Computed values for crystals of space group Pm: minimum direct gap and formation energy

For 17 crystals of space group Pm, we collect here the minimum direct gap and formation energy as calculated with PBEsol using VASP 6.6.1.

| crystal | minimum direct gap (eV) | formation energy (eV/atom) |
|---|---|---|
| GeSn5N8 | 0.27 | 0.15 |
| Ga7BAs8 | 0.37 | -0.23 |
| Pb2TeSeO6 | 2.51 | -1.13 |
| ScSbTe2S | 0.90 | -0.77 |
| Ga4AsP3 | 1.04 | -0.37 |
| HgPb3SeS3 | 1.15 | -0.33 |
| La2In2N3F3 | 1.41 | -1.74 |
| HfSi4GeN8 | 2.85 | -1.04 |
| SiGe4SnN8 | 1.90 | -0.26 |
| HfSi2GeO8 | 1.93 | -2.66 |
| B6Sb2AsP3 | 0.52 | 0.01 |
| Si3Pb3N8 | 0.19 | 0.03 |
| Sc2ZnSnN4 | 0.92 | -0.89 |
| Si7GeSn4 | 0.17 | 0.11 |
| In4TeSeS2 | 1.10 | -0.42 |
| Li4Zn2SiGeO8 | 3.49 | -2.16 |
| Ga2AsP | 0.99 | -0.35 |

Among these crystals, GeSn5N8 has the highest formation energy at 0.15 eV/atom, while HfSi2GeO8 has the lowest at -2.66 eV/atom. There is a general trend for the formation energy to be lower where the minimum direct gap is larger. SiGe4SnN8 does not fit this tendency: its minimum direct gap is larger than that of Sc2ZnSnN4 (1.90 eV against 0.92 eV), yet its formation energy is higher (-0.26 eV/atom against -0.89 eV/atom). SiGe4SnN8 and HfSi2GeO8 have nearly the same minimum direct gap (1.90 eV and 1.93 eV), yet their formation energy values differ clearly, at -0.26 eV/atom and -2.66 eV/atom. Of the crystals in the table, 3 contain oxygen. Their mean formation energy is -1.98 eV/atom, against -0.44 eV/atom for the others.

Not all of these crystals need be possible to make, and calculations of this kind cannot settle the question. Some exist only on paper.